Results for point defects in crystals that contain antimony: maximum shift of a host atom, outward shift of the neighbours, defect formation energy and maximum gap near the Fermi level

In this experiment the maximum shift of a host atom, outward shift of the neighbours, defect formation energy and maximum gap near the Fermi level of 6 point defects in crystals that contain antimony were computed with PBEsol, and SIESTA 5.4.2 was used for all runs. The table collects the results.

| crystal | crystal structure | defect | max. shift of a host atom (Å) | mean outward shift of neighbours (Å) | defect formation energy (eV) | max. gap near the Fermi level (eV) |
|---|---|---|---|---|---|---|
| SbP | – | Sb vacancy, sheet, cell of 31 atoms | 0.64 | 0.0 | 0.9 | 0.27 |
| In5SbP4 | I-4 | In vacancy (next to 4 P), cell of 29 atoms | 0.26 | −0.3 | 4.1 | 0.43 |
| BiSbTe2Se | – | Bi-on-Se antisite, sheet, cell of 20 atoms | 0.18 | 0.1 | 1.9 | 0.44 |
| BiSbS3 | C2 | Sb-on-Bi antisite, cell of 30 atoms | 0.40 | 0.0 | 0.2 | 0.79 |
| Sb2S3 | – | S vacancy (3-fold site), sheet, cell of 29 atoms | 0.48 | −0.2 | 1.1 | 0.80 |
| BiSbAs2O10 | P-1 | O vacancy (site 2 of 5), cell of 27 atoms | 0.25 | −0.2 | 1.5 | 1.41 |

Of all crystals in the table, the Sb vacancy in SbP has the largest maximum shift of a host atom, at 0.64 Å, and the Bi-on-Se antisite in BiSbTe2Se the smallest, at 0.18 Å. As a rule, where the maximum shift of a host atom is larger, the defect formation energy is lower. The Sb vacancy in SbP and the Sb-on-Bi antisite in BiSbS3 go against this tendency: the Sb vacancy in SbP has the larger maximum shift of a host atom (0.64 Å against 0.40 Å), yet its defect formation energy is higher, 0.9 eV against 0.2 eV. The energies listed are for neutral defects, where atoms are exchanged with the pure elements.